This file covers 8 crystals of the CsCl type. Their Fermi velocity and density of states near the Fermi level are results of calculations with LAK in VASP, not measured values. Structural relaxation was carried out separately, with r2SCAN, before the properties were computed. The column of mean atomic mass is computed from composition, not from the calculations.

```json
[
  {"crystal": "ZnAg", "mean atomic mass (u)": 86.62, "mean Fermi velocity (×10⁵ m/s)": 15.19, "DOS within 0.2 eV of the Fermi level (states/eV per atom)": 0.234},
  {"crystal": "ZnCu", "mean atomic mass (u)": 64.46, "mean Fermi velocity (×10⁵ m/s)": 13.96, "DOS within 0.2 eV of the Fermi level (states/eV per atom)": 0.235},
  {"crystal": "MgZn", "mean atomic mass (u)": 44.84, "mean Fermi velocity (×10⁵ m/s)": 13.14, "DOS within 0.2 eV of the Fermi level (states/eV per atom)": 0.286},
  {"crystal": "AuSn", "mean atomic mass (u)": 157.84, "mean Fermi velocity (×10⁵ m/s)": 13.05, "DOS within 0.2 eV of the Fermi level (states/eV per atom)": 0.412},
  {"crystal": "CaIn", "mean atomic mass (u)": 77.45, "mean Fermi velocity (×10⁵ m/s)": 9.78, "DOS within 0.2 eV of the Fermi level (states/eV per atom)": 0.430},
  {"crystal": "TiMo", "mean atomic mass (u)": 71.91, "mean Fermi velocity (×10⁵ m/s)": 4.34, "DOS within 0.2 eV of the Fermi level (states/eV per atom)": 1.720},
  {"crystal": "TiPt", "mean atomic mass (u)": 121.47, "mean Fermi velocity (×10⁵ m/s)": 4.31, "DOS within 0.2 eV of the Fermi level (states/eV per atom)": 1.225},
  {"crystal": "ZrCu", "mean atomic mass (u)": 77.39, "mean Fermi velocity (×10⁵ m/s)": 2.74, "DOS within 0.2 eV of the Fermi level (states/eV per atom)": 1.461}
]
```

As a tendency, the density of states near the Fermi level is lower for crystals whose Fermi velocity is higher. One case that departs from this is TiMo, whose Fermi velocity of 4.34 ×10⁵ m/s exceeds the 4.31 ×10⁵ m/s of TiPt, while its density of states near the Fermi level of 1.720 states/eV per atom is higher than the 1.225 states/eV per atom of TiPt. Within the table, the Fermi velocity is highest for ZnAg, at 15.19 ×10⁵ m/s, and lowest for ZrCu, at 2.74 ×10⁵ m/s.